For each of 18 crystals of space group P-6m2, the table gives elastic constant C33, c-axis phonon-limited resistivity at 300 K and Young's modulus. The values come from calculations with PBEsol, carried out in the unnamed plane-wave code.

| crystal | C33 (GPa) | c-axis phonon-limited resistivity at 300 K (μΩ cm) | Young's modulus (GPa) |
|---|---|---|---|
| Zr3HfN4 | 549.90 | 7 | 410.11 |
| ZrHf3N4 | 565.34 | 7 | 430.52 |
| Zn3Pt | 210.81 | 8 | 120.83 |
| Cu3Pd3Sn2 | 253.67 | 10 | 128.27 |
| Ir3Ru3W2 | 744.13 | 11 | 561.39 |
| TiTaN2 | 657.38 | 13 | 456.55 |
| CuRu3 | 467.31 | 13 | 347.93 |
| Mo2GeC | 494.44 | 14 | 382.56 |
| TaNb3N4 | 661.51 | 15 | 533.71 |
| Mo2SbAs | 350.52 | 18 | 243.36 |
| V2W3N5 | 838.41 | 22 | 589.02 |
| Cu6RhIr | 340.73 | 26 | 109.91 |
| ZrNi6Si4 | 328.73 | 30 | 228.91 |
| Ti4AlSiN2 | 327.34 | 47 | 296.73 |
| Nb2P3 | 432.02 | 49 | 212.68 |
| TiTa2CN2 | 810.99 | 54 | 459.08 |
| Nb4MoC2N3 | 823.86 | 56 | 506.40 |
| MgTi4InC2 | 216.73 | 116 | 122.33 |

The Young's modulus is highest for V2W3N5 (589.02 GPa) and lowest for Cu6RhIr (109.91 GPa). The table shows a tendency for the elastic constant C33 to be higher in crystals whose Young's modulus is higher. Against the trend, Cu3Pd3Sn2, although its Young's modulus (128.27 GPa) is higher than that of Cu6RhIr (109.91 GPa), has an elastic constant C33 of 253.67 GPa, which is lower than the 340.73 GPa of Cu6RhIr. Among the 8 crystals that contain nitrogen, the Young's modulus averages 460.26 GPa. The other crystals average 245.82 GPa. Some of these crystals exist only on paper, and calculations of this kind do not show which of them can be made.